Here you will find 7 films that contain nickel, each with its surface energy, net spin moment per atom and ionisation energy. None of these values are measured. They come from r2SCAN calculations run in VASP.

| crystal | crystal structure | film | surface energy (J/m²) | net moment per atom (μB) | ionisation energy (eV) |
|---|---|---|---|---|---|
| BaNiF4(010) | Cmc2_1 | 21.6 Å | 0.4 | 0.33 | 6.5 |
| NiAsO4(110) | I4_1md | 13.2 Å | 0.8 | 0.17 | 7.6 |
| KMgNiIO6(11-20) | P312 | 5.2 Å | 0.9 | 0.20 | 6.2 |
| MnNiF6(11-20) | R-3 | 12.4 Å | 1.2 | 0.62 | 8.4 |
| NaNiO2(100) | C2/m | 10.1 Å | 1.3 | 0.25 | 5.8 |
| NbNiO4(001) | P2/c | 7.5 Å | 1.3 | 0.17 | 7.3 |
| Mg4NiO5(100) | C2/m | 17.1 Å | 3.5 | 0.20 | 4.4 |

We see no clear connection between the net spin moment per atom and the surface energy of these crystals.